# Calculated elastic constant C12, Debye temperature and lattice parameter a across crystals of the CsCl type

Below are calculated elastic constant C12, Debye temperature and lattice parameter a for 15 crystals of the CsCl type. The calculations used PET-OMAD-S and ran in UPET 0.3.1.

```
crystal  C12 (GPa)  elastic Debye temperature (K)  a (Å)
AlCo           127                          625.3   2.82
OsSi           182                          437.5   2.93
GaRu           161                          407.6   2.99
TiOs           148                          401.7   3.06
AlPd           135                          360.8   3.04
NbMo           142                          321.6   3.19
BeAu           133                          269.9   2.93
ScCd            62                          264.6   3.48
ScPt           122                          244.0   3.26
YAg             55                          231.2   3.58
CaHg            28                          189.2   3.72
LuHg            63                          170.4   3.59
LaCu            57                          164.0   3.58
CsCl             9                          163.0   4.06
LaAu            67                          118.5   3.73
```

Crystals with a larger lattice parameter a mostly have a lower Debye temperature. The rule is not strict, though. TiOs and BeAu go against the trend. The lattice parameter a is 3.06 Å for TiOs and 2.93 Å for BeAu. But the Debye temperature is 401.7 K for TiOs and 269.9 K for BeAu, so it is higher for TiOs. Likewise, compare CaHg with LaCu. The lattice parameter a is 3.72 Å for CaHg and 3.58 Å for LaCu. The Debye temperature is 189.2 K for CaHg and 164.0 K for LaCu. Here the crystal with the larger lattice parameter a has the Debye temperature that is higher. CsCl has the largest lattice parameter a in the table, at 4.06 Å. AlCo has the smallest, at 2.82 Å.